**Calculated values of density and maximum zone-centre phonon frequency without LO shift for crystals that contain antimony**

Calculated density and maximum zone-centre phonon frequency without LO shift of 7 crystals that contain antimony are collected in the table. All values were obtained with LDA in CP2K 2026.2.

| crystal | structure | density (g/cm³) | max. phonon at Γ, no LO shift (cm⁻¹) |
|---|---|---|---|
| GaSb | P4/mmm | 6.94 | 97 |
| GaAlSb2 | R3m | 5.03 | 325 |
| AlIn3Sb3N | R3m | 5.90 | 596 |
| Ga2InSbAs2 | Imm2 | 5.66 | 264 |
| Al2InSb3 | P3m1 | 4.91 | 325 |
| Ga2InSb3 | P3m1 | 5.76 | 219 |
| GaBSbAs | P3m1 | 6.04 | 722 |

- Values of the density lie between 4.91 g/cm³, for Al2InSb3, and 6.94 g/cm³, for GaSb.
- No systematic trend connects the maximum zone-centre phonon frequency without LO shift with the density in the table.
- The 3 crystals that contain aluminium have a mean density of 5.28 g/cm³, compared with 6.10 g/cm³ for the others.